All entries are calculated values: the effective electron mass and mean nearest-neighbour distance of 9 crystals of space group C2/m, computed with PBE+D3(BJ) using VASP.

| crystal | electron mass (mₑ) | mean nearest-neighbour distance (Å) |
|---|---|---|
| Bi4TeS5 | 0.192 | 2.8014 |
| YBr3 | 0.975 | 2.7952 |
| HfSn2S6 | 0.706 | 2.5591 |
| As2Se2S | 0.275 | 2.5042 |
| Mg2ZnCl6 | 0.521 | 2.4804 |
| HfPtS4 | 0.377 | 2.4406 |
| MgCdS10 | 0.690 | 2.1493 |
| ZnSnO3 | 0.237 | 1.9784 |
| CdSiO3 | 0.335 | 1.7522 |

No crystal in the table exceeds the mean nearest-neighbour distance of Bi4TeS5 (2.8014 Å), and none falls below that of CdSiO3 (1.7522 Å). Effective electron mass and mean nearest-neighbour distance do not appear to be related in any clear way here.